## Calculated distance to the site's neighbours, change in volume per atom, substitution energy and maximum gap near the Fermi level of point defects in crystals that contain selenium

The following table contains the distance to the site's neighbours, change in volume per atom, substitution energy and maximum gap near the Fermi level of 7 point defects in crystals that contain selenium. None of the values are measured. They were obtained from calculations with PBE+D3(BJ) in GPAW.

| crystal | crystal structure | defect | mean distance to neighbours (Å) | change in volume (%) | substitution energy (eV) | max. gap near the Fermi level (eV) |
|---|---|---|---|---|---|---|
| Mo2SeS3 | P-3m1 | Sb-doped, cell of 36 atoms | 2.7941 | 0.495 | 1.88 | 0.2 |
| GaIn3TeSe3 | P3m1 | S-doped, cell of 32 atoms | 2.5540 | −0.657 | −0.21 | 0.3 |
| Ga3InSe4 | P3m1 | Cd-doped, cell of 48 atoms | 2.6072 | −1.011 | 0.84 | 0.3 |
| WMoSe2S2 | P-6m2 | Br-doped, cell of 24 atoms | 2.6468 | 1.113 | 1.91 | 0.5 |
| MoSeS | C2/m | Cl-doped, cell of 24 atoms | 2.4893 | −0.097 | 1.23 | 0.5 |
| W4SeS7 | Cm | Cl-doped, cell of 24 atoms | 2.5198 | −0.078 | 1.65 | 0.6 |
| W3SeS5 | Cm | Nb-doped, cell of 27 atoms | 2.4645 | −0.161 | −0.87 | 0.8 |

- The largest maximum gap near the Fermi level in the table belongs to Nb-doped W3SeS5 (0.8 eV), while Sb-doped Mo2SeS3 has the smallest (0.2 eV).
- Crystals with a larger maximum gap near the Fermi level tend to have a smaller distance to the site's neighbours, although the relation is not strict.
- A case that does not fit is that of Br-doped WMoSe2S2 and S-doped GaIn3TeSe3. The maximum gap near the Fermi level is 0.5 eV for Br-doped WMoSe2S2 and 0.3 eV for S-doped GaIn3TeSe3, and the distance to the site's neighbours is 2.6468 Å and 2.5540 Å, so the crystal with the larger maximum gap near the Fermi level here has the larger distance to the site's neighbours.
- The 3 crystals that contain tungsten have a mean maximum gap near the Fermi level of 0.6 eV, compared with 0.3 eV for the others.

Each defect is taken to be neutral, and its energy is computed for atoms exchanged with the pure elements.